For 11 point defects in crystals that contain gallium we calculated the maximum gap near the Fermi level, maximum shift of a host atom and outward shift of the neighbours with r2SCAN in the unnamed code, and the results are gathered in the table below.

```
crystal       crystal structure                                             defect  max. gap near the Fermi level (eV)  max. shift of a host atom (Å)  mean outward shift of neighbours (Å)
AlGaO3                       Cc                Ga-on-Al antisite, cell of 30 atoms                                3.90                            0.2                                   0.1
MgGaInO4                    R3m                       Mg vacancy, cell of 27 atoms                                2.01                            0.2                                   0.2
Ga2Se2S                    Imm2                 Se-on-S antisite, cell of 45 atoms                                1.69                            0.1                                   0.0
Al6GaP7                      Cm          P vacancy (site 6 of 7), cell of 41 atoms                                1.31                            0.2                                  -0.2
MgGaInTe4                   I-4                In-on-Ga antisite, cell of 35 atoms                                1.79                            0.2                                   0.2
Al3Ga3Bi2As4                 Cm  Ga-on-As antisite (site 2 of 2), cell of 48 atoms                                0.37                            0.1                                   0.0
Sc3Ga2InN6                   Cm  Sc-on-Ga antisite (site 1 of 2), cell of 24 atoms                                1.58                            0.1                                   0.0
Ga3In2P3S3                 Pmm2         Ga vacancy (next to 4 P), cell of 32 atoms                                1.37                            0.3                                  -0.2
Li3Al2GaO6                 C2/m                Ga-on-Al antisite, cell of 48 atoms                                6.02                            0.1                                   0.1
Ga2Ag2Te3S                   C2                       Ag vacancy, cell of 31 atoms                                1.08                            0.2                                  -0.2
Sc3GaO6                     R-3         Sc vacancy (site 1 of 2), cell of 39 atoms                                4.40                            0.3                                   0.1
```

The maximum gap near the Fermi level ranges from 0.37 eV for the Ga-on-As antisite in Al3Ga3Bi2As4 up to 6.02 eV for the Ga-on-Al antisite in Li3Al2GaO6. As a rule of thumb for this table, a larger maximum gap near the Fermi level goes along with a larger outward shift of the neighbours, though not in every case. The Ga vacancy in Ga3In2P3S3 and the Ga-on-As antisite in Al3Ga3Bi2As4 break the pattern: the Ga vacancy in Ga3In2P3S3 has the larger maximum gap near the Fermi level of the two (1.37 eV versus 0.37 eV), and still its outward shift of the neighbours (-0.2 Å) is smaller than that of the Ga-on-As antisite in Al3Ga3Bi2As4 (0.0 Å). Averaged over the 4 crystals that contain oxygen, the maximum gap near the Fermi level is 4.08 eV, compared with 1.31 eV for the rest.